Below are calculated values of the density and mean nearest-neighbour distance for 10 crystals of space group I4/mmm. The method is MACE-MPA-0, and the program is MACE 0.3.16. The mean atomic mass follows directly from the formula. No calculation is needed for it.

```
crystal	mean atomic mass (u)	density (g/cm³)	mean nearest-neighbour distance (Å)
Ta8Au	183	16.651	2.854
EuRh2Si2	83	7.820	2.570
La3PTe2	117	6.122	3.017
La2Mn2Se2O3	66	5.853	2.388
Ba2CdN2	83	5.618	2.335
Sr2SnO4	51	5.551	2.165
NaLiLa2Ti4O12	35	4.819	2.097
Al3Cu	36	3.969	2.764
Ta2S5	75	3.584	2.330
K2PdH4	27	2.498	2.041
```

At the top of the range in mean nearest-neighbour distance stands La3PTe2, with 3.017 Å. At the bottom stands K2PdH4, with 2.041 Å. As a tendency, the mean atomic mass is higher in crystals whose mean nearest-neighbour distance is larger. This does not hold for every pair. Al3Cu does not fit the pattern when set beside Ba2CdN2. Its mean nearest-neighbour distance is larger (2.764 Å against 2.335 Å). Its mean atomic mass is lower (36 u against 83 u).